Calculations with EAM in LAMMPS 22 Jul 2025 gave the density, elastic constant C44 and bulk modulus of the 8 crystals of space group P4/mmm that contain platinum shown below.

| crystal | density (g/cm³) | C44 (GPa) | bulk modulus (GPa) |
|---|---|---|---|
| FeCo6Pt7 | 16.36 | 96.18 | 232 |
| NiPt2W | 18.12 | 80.71 | 221 |
| Co3PdPt2 | 14.38 | 97.33 | 218 |
| Co5Ni2Pt3 | 13.66 | 101.11 | 196 |
| Ni2PdPt | 13.59 | 85.22 | 184 |
| Fe5Ni2Pt3 | 13.43 | 99.53 | 180 |
| Fe4Ni2PdPt | 11.02 | 82.78 | 154 |
| Fe6AuPt | 12.14 | 77.17 | 145 |

The highest bulk modulus in the table belongs to FeCo6Pt7 (232 GPa), the lowest to Fe6AuPt (145 GPa). Crystals with a higher density tend to have a higher bulk modulus as well. Compare NiPt2W and FeCo6Pt7. The density is higher for NiPt2W (18.12 g/cm³) than for FeCo6Pt7 (16.36 g/cm³), while the bulk modulus is lower for NiPt2W (221 GPa) than for FeCo6Pt7 (232 GPa). The 3 crystals that contain cobalt have a mean bulk modulus of 215 GPa, against 177 GPa for the others.